### Computed refractive index at 589 nm, refractive index at 193 nm, median optical transition energy and lattice parameter a for crystals of space group P4mm that contain oxygen

Calculations with HSE06, run in VASP 6.6.1, provide the refractive index at 589 nm, refractive index at 193 nm, median optical transition energy and lattice parameter a of the 6 crystals of space group P4mm that contain oxygen below.

| crystal | refractive index at 589 nm | refractive index at 193 nm | median optical transition energy (eV) | a (Å) |
|---|---|---|---|---|
| PbTiO3 | 2.295 | 2.7 | 8.0 | 3.810 |
| AgNbO3 | 2.293 | 2.4 | 7.9 | 3.922 |
| BaTiO3 | 2.217 | 1.9 | 9.2 | 3.956 |
| BaTi2PbO6 | 2.332 | 2.3 | 8.0 | 3.921 |
| NaNbO3 | 2.083 | 2.6 | 8.0 | 3.900 |
| LiNbO3 | 1.991 | 3.0 | 9.1 | 3.885 |

Of all entries, BaTiO3 has the largest lattice parameter a (3.956 Å) and PbTiO3 the smallest lattice parameter a (3.810 Å). The table shows a tendency for the refractive index at 193 nm to be lower when the lattice parameter a is larger. Against the trend, the refractive index at 193 nm of AgNbO3 is higher than that of BaTi2PbO6, 2.4 against 2.3, although its lattice parameter a is larger, 3.922 Å against 3.921 Å.